### Computed defect formation energy and outward shift of the neighbours of selected point defects in crystals that contain germanium

We calculated the defect formation energy and outward shift of the neighbours of 9 point defects in crystals that contain germanium with MACE-MPA-0+D3(BJ), using MACE. The results are summarized in the table.

```
crystal	crystal structure	defect	defect formation energy (eV)	mean outward shift of neighbours (Å)
Si3GeO8	Pmmm	Si vacancy (site 2 of 3), cell of 35 atoms	13.94	0.10
Si5GeN8	I-4	Si vacancy (site 2 of 2), cell of 27 atoms	10.99	0.21
HfGeSn2O8	Pm	Sn vacancy (site 2 of 2), cell of 23 atoms	10.66	0.23
SiGeO4	Cmmm	Ge vacancy, cell of 23 atoms	10.62	0.06
HfGeO4	I4_1/a	Ge-on-Hf antisite, cell of 24 atoms	8.10	-0.04
Si2GeO6	C2	O vacancy (site 2 of 3), cell of 35 atoms	5.99	-0.27
GeS2	P4_2/nmc	Ge-on-S antisite, cell of 24 atoms	2.23	-0.10
Mg2Ge	antifluorite	Ge-on-Mg antisite, cell of 24 atoms	1.01	0.00
CdAg2GeTe4	I-4	Ag vacancy (site 1 of 2), cell of 31 atoms	0.20	-0.31
```

The defect formation energy ranges from 0.20 eV for the Ag vacancy in CdAg2GeTe4 to 13.94 eV for the Si vacancy in Si3GeO8. On the whole, the outward shift of the neighbours and the defect formation energy rise together: a larger outward shift of the neighbours mostly goes with a higher defect formation energy. For the Sn vacancy in HfGeSn2O8 and the Si vacancy in Si3GeO8, the relation is reversed. The outward shift of the neighbours of the Sn vacancy in HfGeSn2O8 is larger (0.23 Å against 0.10 Å), but its defect formation energy is lower (10.66 eV against 13.94 eV). The mean defect formation energy is 9.86 eV among the 5 crystals that contain oxygen and 3.61 eV among those that do not.

Each defect is neutral, and its energy is computed for atoms exchanged with the pure elements.